The table gives the density, formation energy and volume per atom calculated for 8 crystals that contain zirconium. The calculations were performed with UPET at the PET-OMat-S level. The mean atomic mass was obtained from the formula and not from the calculations.

| crystal | density (g/cm³) | formation energy (eV/atom) | volume per atom (Å³) | mean atomic mass (u) |
|---|---|---|---|---|
| Cs2ZrI6 (Fm-3m) | 4.277 | -1.411 | 48.3 | 124.27 |
| ZrHf2WN4 (P2/m) | 12.544 | -1.346 | 11.4 | 86.01 |
| CsZr2P2 (I4/mmm) | 4.011 | -0.834 | 31.2 | 75.46 |
| ZrHf2TiN4 (Cmmm) | 10.143 | -1.788 | 11.3 | 69.01 |
| Zr2TiWSi4 (Pmm2) | 6.566 | -0.414 | 16.6 | 65.81 |
| Zr3Hf3N8 (R-3m) | 8.103 | -1.675 | 13.5 | 65.80 |
| Zr2HfTiN4 (C2/m) | 8.435 | -1.786 | 11.4 | 58.10 |
| ZrTi2NbSi6Ge2 (C2) | 5.316 | -0.491 | 15.5 | 49.47 |

- Of all entries, Cs2ZrI6 shows the largest volume per atom (48.3 Å³) and ZrHf2TiN4 the smallest (11.3 Å³).
- Crystals with a higher density tend to have a smaller volume per atom.
- A deviation is observed for Cs2ZrI6 compared with CsZr2P2. Its density is higher (4.277 g/cm³ against 4.011 g/cm³), but its volume per atom (48.3 Å³) is larger than that of CsZr2P2 (31.2 Å³).
- The greater density of Cs2ZrI6 relative to CsZr2P2 is caused by the mean atomic mass alone: 124.27 u for Cs2ZrI6 against 75.46 u for CsZr2P2. This more than offsets the larger volume per atom of Cs2ZrI6, given that the density is obtained by dividing the mean atomic mass by the volume per atom.
- Averaged over the 4 crystals that contain nitrogen, the volume per atom is 11.9 Å³. For the rest of the table, the average is 27.9 Å³.